# Table of mean nearest-neighbour distance, band gap and formation energy for crystals of space group P2_1/c

The following table gives calculated values of mean nearest-neighbour distance, band gap and formation energy for 11 crystals of space group P2_1/c. All calculations used PBEsol and were run in VASP.

\begin{tabular}{lrrr}
\hline
crystal & mean nearest-neighbour distance (Å) & band gap (eV) & formation energy (eV/atom) \\
\hline
SiSnSe4 & 2.506 & 0.00 & -0.1540 \\
NiPtAs4 & 2.392 & 0.00 & -0.4049 \\
Al9Pt2 & 2.553 & 0.00 & -0.4836 \\
Al9Rh2 & 2.509 & 0.00 & -0.5026 \\
CsBSe3 & 2.360 & 1.59 & -0.5800 \\
ZrHfSe4 & 2.617 & 0.00 & -1.2021 \\
TcO2 & 1.941 & 0.00 & -1.6203 \\
TaFeO4 & 1.980 & 0.00 & -2.1573 \\
Mg3WO6 & 1.956 & 3.16 & -2.5900 \\
La2Se2O & 2.629 & 2.02 & -2.6036 \\
NaLa2TaO6 & 2.096 & 4.02 & -3.1715 \\
\hline
\end{tabular}

At one end of the formation energy range stands SiSnSe4 with -0.1540 eV/atom. At the other end stands NaLa2TaO6 with -3.1715 eV/atom. In general, the higher the formation energy, the smaller the band gap, although the trend is not strict.

Compare CsBSe3 and TaFeO4: the formation energy is -0.5800 eV/atom for CsBSe3 and -2.1573 eV/atom for TaFeO4, so CsBSe3 has the higher formation energy. Its band gap, however, is larger: 1.59 eV against 0.00 eV. The 5 crystals that contain oxygen have a mean formation energy of -2.4285 eV/atom. The others have a mean of -0.5545 eV/atom.